### Computed outward shift of the neighbours, maximum shift of a host atom and defect formation energy in tantalum vacancies

The table below lists the outward shift of the neighbours, maximum shift of a host atom and defect formation energy of 6 tantalum vacancies, which I calculated with PET-OMat-S in UPET 0.3.1.

```
crystal	crystal structure	defect	mean outward shift of neighbours (Å)	max. shift of a host atom (Å)	defect formation energy (eV)
Ta2SiGe	Pmm2	Ta vacancy (next to 4 Ge, 2 Si and 6 Ta), cell of 31 atoms	-0.07	0.173	1.64
Zr2Ta3	R-3m	Ta vacancy (14-fold site), cell of 34 atoms	-0.15	1.415	1.67
Ta2NbAl12W	Pmmm	Ta vacancy, cell of 31 atoms	-0.03	0.148	2.03
Ti3TaN4	P-3m1	Ta vacancy, cell of 31 atoms	0.05	0.181	2.16
TaCr2	P6_3/mmc	Ta vacancy, cell of 35 atoms	-0.02	0.052	4.58
ZrTaC2	C2/m	Ta vacancy, cell of 31 atoms	0.10	0.149	5.82
```

Where the defect formation energy is higher, the outward shift of the neighbours is mostly larger as well. Compare the Ta vacancy in Zr2Ta3 and the Ta vacancy in Ta2SiGe. The defect formation energy is 1.67 eV for the Ta vacancy in Zr2Ta3 and 1.64 eV for the Ta vacancy in Ta2SiGe, the outward shift of the neighbours -0.15 Å and -0.07 Å. Here the crystal with the higher defect formation energy has the smaller outward shift of the neighbours, contrary to the trend. If we sort the table by defect formation energy, the Ta vacancy in Ta2SiGe comes at one end with 1.64 eV and the Ta vacancy in ZrTaC2 at the other with 5.82 eV.

The defects are neutral, and their energies are for atoms exchanged with the pure elements.